Work function and surface energy of films with (311) faces: calculated values

In the table that follows, 18 films with (311) faces are listed together with their work function and surface energy. These values were not measured but calculated, with r2SCAN in VASP 6.6.1.

\begin{tabular}{lrrrr}
\hline
crystal & crystal structure & film & work function (eV) & surface energy (J/m²) \\
\hline
SrB6(311) & Pm-3m & 6.3 Å & 3.65 & 2.515 \\
Mg(311) & fcc & 8.1 Å & 3.69 & 0.788 \\
Ta(311) & bcc & 6.4 Å & 3.92 & 2.931 \\
Ag(311) & fcc & 9.8 Å & 4.13 & 1.048 \\
ThB6(311) & Pm-3m & 4.9 Å & 4.25 & 2.258 \\
Al2Pt(311) & antifluorite & 3.6 Å & 4.30 & 1.823 \\
Mg2Si(311) & antifluorite & 5.7 Å & 4.36 & 1.331 \\
Al2Pd(311) & antifluorite & 8.9 Å & 4.36 & 1.695 \\
GaFe3(311) & Cu3Au type & 6.5 Å & 4.37 & 2.275 \\
Fe3Pt(311) & Cu3Au type & 6.6 Å & 4.37 & 2.268 \\
Cu3Pd(311) & Cu3Au type & 6.6 Å & 4.67 & 1.801 \\
Ni3Si(311) & Cu3Au type & 7.3 Å & 4.69 & 2.509 \\
Pd(311) & fcc & 3.5 Å & 4.71 & 1.742 \\
VIr3(311) & Cu3Au type & 6.9 Å & 4.78 & 3.407 \\
NiSi2(311) & fluorite & 19.5 Å & 4.96 & 1.405 \\
Cu3Pt(311) & Cu3Au type & 4.4 Å & 4.96 & 1.929 \\
Ir(311) & fcc & 3.5 Å & 5.22 & 2.969 \\
Pt(311) & fcc & 7.1 Å & 5.71 & 2.003 \\
\hline
\end{tabular}

In this table, knowing the work function of a crystal said little about its surface energy. The values of the surface energy spanned the range between Mg(311), with 0.788 J/m², and VIr3(311), with 3.407 J/m². A similar work function did not mean a similar surface energy. The crystals Pd(311) and VIr3(311) had a work function of 4.71 eV and 4.78 eV, but a surface energy of 1.742 J/m² and 3.407 J/m².